## Point defects in crystals that contain silver: distance to the site's neighbours, maximum gap near the Fermi level and change in volume per atom

Calculations with r2SCAN in the unnamed plane-wave code gave the distance to the site's neighbours, maximum gap near the Fermi level and change in volume per atom of the 9 point defects in crystals that contain silver in this table.

| crystal | crystal structure | defect | mean distance to neighbours (Å) | max. gap near the Fermi level (eV) | change in volume (%) |
|---|---|---|---|---|---|
| AlAgS2 | P3m1 | 25% Se | 2.4881 | 1.73 | 4.05 |
| CdAg2SnSeS3 | Cm | 16.7% Cl | 2.7949 | 0.37 | 2.86 |
| AlAgO2 | R-3m | S-doped, cell of 52 atoms | 2.2590 | 1.76 | 2.55 |
| Ga2Ag2TeSe3 | Fmm2 | Mg-doped, cell of 32 atoms | 2.6146 | 0.23 | 0.55 |
| Na3AgO2 | Ibam | Mg-doped, cell of 24 atoms | 2.0749 | 1.25 | 0.30 |
| BaLiAgGeSe4 | I-4 | Ga-doped, cell of 32 atoms | 2.3976 | 1.22 | −0.62 |
| BaYAgTe3 | Cmcm | As-doped, cell of 36 atoms | 2.7765 | 1.07 | −0.96 |
| Ag2HgSiTe2Se2 | C2 | Au-doped, cell of 32 atoms | 2.7263 | 0.39 | −1.08 |
| Ag2O | Pn-3m | 25% F | 2.3638 | 0.55 | −8.95 |

Crystals with a larger distance to the site's neighbours mostly have a smaller maximum gap near the Fermi level. An exception: AlAgS2 with 25% Se has a larger distance to the site's neighbours than Ag2O with 25% F (2.4881 Å against 2.3638 Å), and still its maximum gap near the Fermi level of 1.73 eV is larger than that of Ag2O with 25% F, 0.55 eV. The 4 crystals that contain selenium have a mean maximum gap near the Fermi level of 0.55 eV, the others one of 1.27 eV. A near-equal distance to the site's neighbours (2.7949 Å against 2.7765 Å) does not give CdAg2SnSeS3 with 16.7% Cl and As-doped BaYAgTe3 a similar maximum gap near the Fermi level. It is 0.37 eV for CdAg2SnSeS3 with 16.7% Cl and 1.07 eV for As-doped BaYAgTe3.